We report the basal-plane lattice thermal conductivity at 300 K and elastic constant C12 of 10 crystals of space group I4/mmm. Each value was calculated with PBEsol, as implemented in Quantum ESPRESSO 7.5.

| crystal | basal-plane lattice thermal conductivity at 300 K (W/(m K)) | C12 (GPa) |
|---|---|---|
| Cs2HgO2 | 0.9 | 16.1 |
| MgC2 | 4.9 | 18.4 |
| Na2HgO2 | 4.3 | 18.8 |
| K2MgF4 | 3.7 | 25.3 |
| Sr2HgN2 | 5.4 | 32.6 |
| Ba2ZnN2 | 2.3 | 33.3 |
| Sr2ZnN2 | 6.0 | 35.2 |
| Ca2ZnN2 | 9.8 | 35.6 |
| Sr2TiO4 | 5.6 | 67.5 |
| Mg2ZnO3 | 20.5 | 71.4 |

Where the basal-plane lattice thermal conductivity at 300 K is higher, the elastic constant C12 is usually higher too. Compared with Ba2ZnN2, MgC2 has a higher basal-plane lattice thermal conductivity at 300 K (4.9 W/(m K) against 2.3 W/(m K)) but a lower elastic constant C12 (18.4 GPa against 33.3 GPa), contrary to the trend. Of the crystals in the table, Mg2ZnO3 has the highest basal-plane lattice thermal conductivity at 300 K (20.5 W/(m K)) and Cs2HgO2 the lowest basal-plane lattice thermal conductivity at 300 K (0.9 W/(m K)).